The effective electron mass, formation energy, volume per atom and minimum direct gap given below were computed for 9 crystals that contain oxygen at the TPSS level, with VASP 6.6.1 used for all runs.

\begin{tabular}{lrrrr}
\hline
crystal & electron mass (mₑ) & formation energy (eV/atom) & volume per atom (Å³) & minimum direct gap (eV) \\
\hline
Sr2ZrHfO6 (I4/m) & 0.66 & -3.41 & 13.92 & 4.023 \\
Ca2ScTaO6 (Fm-3m) & 0.55 & -3.13 & 13.08 & 3.271 \\
Sr3Hf2SnO9 (P4/mmm) & 0.42 & -3.05 & 13.95 & 3.406 \\
Ba3Ti2SnO9 (Amm2) & 1.07 & -2.90 & 13.49 & 2.750 \\
TiSiO4 (Cmmm) & 0.84 & -2.85 & 9.26 & 1.087 \\
BaSrTiSnO6 (Pmm2) & 0.52 & -2.77 & 13.29 & 3.097 \\
Cs2BaV4O12 (P4/mmm) & 2.60 & -2.47 & 20.32 & 2.737 \\
ScTaPb2O6 (Amm2) & 0.78 & -2.42 & 13.89 & 2.771 \\
LiGaO2 (I4\_1/amd) & 0.33 & -2.03 & 8.80 & 3.732 \\
\hline
\end{tabular}

Where a crystal has a larger effective electron mass than another, its minimum direct gap is in most cases smaller. A counterexample is given by Sr2ZrHfO6 and Sr3Hf2SnO9. Although Sr2ZrHfO6 has the larger effective electron mass (0.66 mₑ against 0.42 mₑ), a larger minimum direct gap is obtained for it (4.023 eV against 3.406 eV). Of all entries, Cs2BaV4O12 has the largest effective electron mass, at 2.60 mₑ, while LiGaO2 has the smallest effective electron mass, at 0.33 mₑ. The mean effective electron mass is 1.40 mₑ for the 3 crystals that contain barium and 0.60 mₑ for all others in the table.